Crystals of space group P-6m2: densities of states near the Fermi level

Densities of states near the Fermi level, calculated with PBEsol in SIESTA, for 13 crystals of space group P-6m2. Values are below. The mean atomic mass column comes from the formula, not from the calculations.

```json
[
  {"crystal": "Y2MnCrO6", "DOS within 0.2 eV of the Fermi level (states/eV per atom)": 0.25, "mean atomic mass (u)": 38.1},
  {"crystal": "W2MoN3", "DOS within 0.2 eV of the Fermi level (states/eV per atom)": 0.52, "mean atomic mass (u)": 84.3},
  {"crystal": "Sc2MoN2O2", "DOS within 0.2 eV of the Fermi level (states/eV per atom)": 0.39, "mean atomic mass (u)": 35.1},
  {"crystal": "Y2MoN2O2", "DOS within 0.2 eV of the Fermi level (states/eV per atom)": 0.30, "mean atomic mass (u)": 47.7},
  {"crystal": "Al3Rh", "DOS within 0.2 eV of the Fermi level (states/eV per atom)": 0.48, "mean atomic mass (u)": 46.0},
  {"crystal": "TiW2CN2", "DOS within 0.2 eV of the Fermi level (states/eV per atom)": 0.25, "mean atomic mass (u)": 75.9},
  {"crystal": "Ba2Cu2SbP", "DOS within 0.2 eV of the Fermi level (states/eV per atom)": 0.20, "mean atomic mass (u)": 92.4},
  {"crystal": "Ba2Hf2P3Cl3", "DOS within 0.2 eV of the Fermi level (states/eV per atom)": 0.27, "mean atomic mass (u)": 83.1},
  {"crystal": "Pt4SiGe", "DOS within 0.2 eV of the Fermi level (states/eV per atom)": 0.45, "mean atomic mass (u)": 146.8},
  {"crystal": "Al3Cu3Pt2", "DOS within 0.2 eV of the Fermi level (states/eV per atom)": 0.44, "mean atomic mass (u)": 82.7},
  {"crystal": "Cd3Ge3B2C2", "DOS within 0.2 eV of the Fermi level (states/eV per atom)": 0.31, "mean atomic mass (u)": 60.1},
  {"crystal": "Co4SiGe", "DOS within 0.2 eV of the Fermi level (states/eV per atom)": 0.99, "mean atomic mass (u)": 56.1},
  {"crystal": "TlBiS2", "DOS within 0.2 eV of the Fermi level (states/eV per atom)": 0.27, "mean atomic mass (u)": 119.4}
]
```

Mean atomic mass and density of states near the Fermi level do not follow each other here in any clear way. Average density of states near the Fermi level: 0.58 states/eV per atom over the 3 crystals that contain germanium, 0.34 states/eV per atom over all others. Largest value of density of states near the Fermi level is for Co4SiGe (0.99 states/eV per atom). Smallest is for Ba2Cu2SbP (0.20 states/eV per atom).